Density of states near the Fermi level, work function, band gap and mean nearest-neighbour distance in films that contain oxygen

I calculated the density of states near the Fermi level, work function, band gap and mean nearest-neighbour distance of 11 films that contain oxygen with PBEsol in VASP 6.6.1, and the table below lists the results.

| crystal | crystal structure | film | DOS within 0.2 eV of the Fermi level (states/eV per atom) | work function (eV) | band gap (eV) | mean nearest-neighbour distance (Å) |
|---|---|---|---|---|---|---|
| RhIrO4(010) | Cmmm | 6.4 Å | 0.651 | 6.213 | 0.00 | 1.947 |
| LiOsO3(11-20) | R3c | 5.0 Å | 0.551 | 5.199 | 0.00 | 1.870 |
| Ba2RuO4(001) | I4/mmm | 6.7 Å | 0.600 | 2.051 | 0.00 | 2.215 |
| CuAgO4(110) | Imma | 8.1 Å | 0.896 | 6.916 | 0.00 | 1.827 |
| Ti3O2(10-11) | R-3c | 4.2 Å | 0.740 | 3.040 | 0.00 | 1.957 |
| Ti2O(11-20) | CdI2 type | 4.4 Å | 0.970 | 3.313 | 0.00 | 1.969 |
| Mg2Mn3O5(001) | – | 11 Å, Mg at the surface | 0.315 | 2.346 | 0.00 | 2.128 |
| RhO2(110) | rutile | 12.7 Å | 0.754 | 6.537 | 0.00 | 1.935 |
| HfVO4(100) | Cmmm | 9.8 Å | 0.288 | 6.262 | 0.00 | 1.902 |
| CrO2(001) | P4_2/mnm | 7.2 Å | 0.169 | 5.949 | 0.00 | 1.776 |
| LiNiSO(11-20) | R3m | 4.6 Å | 0.662 | 4.814 | 0.00 | 1.931 |

As a rule, a larger mean nearest-neighbour distance goes with a smaller work function in this table. An exception I find is RhO2(110), whose mean nearest-neighbour distance (1.935 Å) is larger than that of LiOsO3(11-20) (1.870 Å) while its work function (6.537 eV) is larger than that of LiOsO3(11-20) (5.199 eV). In this set the mean nearest-neighbour distance is smallest for CrO2(001) (1.776 Å) and largest for Ba2RuO4(001) (2.215 Å).